For 9 point defects in crystals that contain indium, the table gives the change in volume per atom and distance to the site's neighbours. These are calculated values, obtained with PBEsol+D3 in SIESTA.

| crystal | crystal structure | defect | change in volume (%) | mean distance to neighbours (Å) |
|---|---|---|---|---|
| GaIn3SbAs3 | Pmm2 | 16.7% Te, +1% biaxial strain in the (001) plane | 3.076 | 2.811 |
| GaIn3Se2S2 | Pm | 12.5% Br | 0.464 | 2.805 |
| GaInSb2 | P-4m2 | 25% Cd | -1.370 | 2.736 |
| Ga3InSb4 | Amm2 | 25% Sn | -0.459 | 2.698 |
| In2AsN | Pmn2_1 | 12.5% S, +2.4% biaxial strain in the (001) plane | -0.497 | 2.652 |
| InCuSe2 | I-42d | Au-doped, cell of 32 atoms | 1.420 | 2.575 |
| Ga3In3As5P | Pmm2 | 20% S | 0.782 | 2.550 |
| AlInCdO4 | Imma | Ga-doped, cell of 28 atoms | -1.244 | 1.975 |
| InAlN2 | Pna2_1 | 6.25% O | 0.917 | 1.891 |

The change in volume per atom is largest for GaIn3SbAs3 with 16.7% Te, at 3.076 %, and smallest for GaInSb2 with 25% Cd, at -1.370 %. We find no clear connection between the distance to the site's neighbours and the change in volume per atom of these crystals. A similar distance to the site's neighbours does not guarantee a similar change in volume per atom. GaIn3SbAs3 with 16.7% Te has 2.811 Å and GaIn3Se2S2 with 12.5% Br has 2.805 Å, but their changes in volume per atom are 3.076 % and 0.464 %.